## Longitudinal speed of sound, elastic constant C33, elastic constant C12 and elastic constant C13 across a set of crystals that contain oxygen

I ran r2SCAN calculations in VASP for 9 crystals that contain oxygen, and the table gives the resulting longitudinal speed of sound, elastic constant C33, elastic constant C12 and elastic constant C13.

```
crystal            longitudinal speed of sound (km/s)  C33 (GPa)  C12 (GPa)  C13 (GPa)
RbIO3 (R3m)                                       3.3         40       17.9       16.9
SrPt2O6 (P-31m)                                   4.5         96      124.6       64.2
BaSnO3 (R-3)                                      5.0        128      106.7       61.4
Gd2O3 (P-4m2)                                     4.9        202       95.3       57.4
SrCdO2 (P4/mmm)                                   5.5        218       84.4       64.2
CaCdO2 (P4/mmm)                                   6.3        236       90.2       79.0
ThSiO4 (I4_1/amd)                                 6.3        402       49.1      126.5
HfO2 (P4_2/mnm)                                   6.4        508      206.4      160.3
GeO2 (P4_2/mnm)                                   8.7        614      209.4      193.2
```

- Crystals with a higher longitudinal speed of sound mostly had a higher elastic constant C13 as well.
- This did not hold for BaSnO3 compared with SrPt2O6. With a higher longitudinal speed of sound of 5.0 km/s against 4.5 km/s, BaSnO3 still had a lower elastic constant C13, 61.4 GPa against 64.2 GPa.
- With almost equal longitudinal speed of sound, 6.3 km/s for CaCdO2 and 6.4 km/s for HfO2, the two still differed clearly in elastic constant C13, 79.0 GPa against 160.3 GPa.
- GeO2 had the highest elastic constant C13 in the table (193.2 GPa), and RbIO3 had the lowest elastic constant C13 (16.9 GPa).